I computed defect formation energy, maximum gap near the Fermi level and maximum shift of a host atom for 8 point defects in crystals that contain calcium with r2SCAN, using the unnamed plane-wave code. The results are in the table.

| crystal | crystal structure | defect | defect formation energy (eV) | max. gap near the Fermi level (eV) | max. shift of a host atom (Å) |
|---|---|---|---|---|---|
| Ca2Be4As3P | Cm | P-on-As antisite (site 3 of 3), cell of 50 atoms | -0.218 | 0.94 | 0.1 |
| Ca2VO3 | C2/m | O vacancy (next to 3 Ca and 3 V), cell of 47 atoms | 6.369 | 1.46 | 0.1 |
| CaTi2PbO6 | P4mm | Pb-on-Ca antisite, cell of 40 atoms | 4.166 | 2.36 | 0.2 |
| CaO | I4/mmm | O vacancy, +3% biaxial strain in the (001) plane, cell of 31 atoms | 7.041 | 2.81 | 0.1 |
| CaCl2O4 | – | O vacancy, sheet, cell of 27 atoms | 0.269 | 3.19 | 0.6 |
| CsCaH3 | R-3m | O interstitial, −1% biaxial strain in the (111) plane, cell of 46 atoms | -3.817 | 3.46 | 1.0 |
| CaF2 | Pnma | O interstitial, cell of 25 atoms | 3.209 | 4.80 | 0.8 |
| CaSO4 | Cmcm | Ca vacancy, cell of 47 atoms | 12.174 | 6.88 | 0.2 |

The maximum gap near the Fermi level ranges from 0.94 eV for the P-on-As antisite in Ca2Be4As3P to 6.88 eV for the Ca vacancy in CaSO4. Crystals with a larger maximum shift of a host atom mostly have a larger maximum gap near the Fermi level too. Compare the O interstitial in CsCaH3 and the Ca vacancy in CaSO4. The maximum shift of a host atom of the O interstitial in CsCaH3 is larger (1.0 Å against 0.2 Å), but its maximum gap near the Fermi level, 3.46 eV, is smaller than that of the Ca vacancy in CaSO4, 6.88 eV. All defects here are neutral. Their energies refer to exchange of atoms with the pure elements.